A table of substitution energy, distance to the site's neighbours and change in volume per atom for point defects in crystals that contain arsenic

In this example we look at 11 point defects in crystals that contain arsenic. For each of them the table gives the substitution energy, distance to the site's neighbours and change in volume per atom, all calculated with PET-OMat-S using UPET 0.3.1.

\begin{tabular}{lrrrrr}
\hline
crystal & crystal structure & defect & substitution energy (eV) & mean distance to neighbours (Å) & change in volume (\%) \\
\hline
Al2Ga3As2P3 & Cm & Ni-doped, cell of 30 atoms & 2.041 & 2.2843 & -1.37 \\
Ga3As2P & P3m1 & Be-doped, cell of 24 atoms & 0.374 & 2.2607 & -2.80 \\
AlGaSbAs & Pmm2 & Ge-doped, cell of 32 atoms & 0.798 & 2.6145 & 0.34 \\
GaInSbAs & Pmm2 & Al-doped, cell of 32 atoms & -0.152 & 2.6164 & -0.03 \\
AlGaAsN & R3m & Si-doped, cell of 28 atoms & -0.258 & 1.8016 & 0.02 \\
Ga3Sb2As & I-4m2 & Se-doped, cell of 30 atoms & -0.182 & 2.6739 & 1.06 \\
Al2SbAs & P-4m2 & Sn-doped, cell of 32 atoms & 1.126 & 2.6303 & 0.38 \\
GaAs & zinc blende & Al-doped, cell of 32 atoms & -0.292 & 2.4826 & -0.09 \\
FeNiAs4 & R-3m & Co-doped, cell of 24 atoms & -0.296 & 2.4997 & 0.19 \\
AlGa5As6 & P3m1 & In-doped, cell of 36 atoms & 0.306 & 2.6344 & 1.26 \\
PtAs2 & Pa-3 & Ir-doped, cell of 24 atoms & 0.211 & 2.4951 & -0.57 \\
\hline
\end{tabular}

If we sort the table by change in volume per atom, In-doped AlGa5As6 comes out on top with 1.26 %, and Be-doped Ga3As2P sits at the bottom with −2.80 %. The distance to the site's neighbours and the change in volume per atom generally go up together here: where the distance to the site's neighbours is larger, the change in volume per atom is usually larger too. We should not expect the rule to hold for every pair. For Ir-doped PtAs2 and Si-doped AlGaAsN, the distance to the site's neighbours values are 2.4951 Å and 1.8016 Å, so Ir-doped PtAs2 has the larger one, but the change in volume per atom values are −0.57 % and 0.02 %, and the change in volume per atom of Ir-doped PtAs2 is smaller.

All defects here are neutral, and their energies refer to atoms exchanged with the pure elements.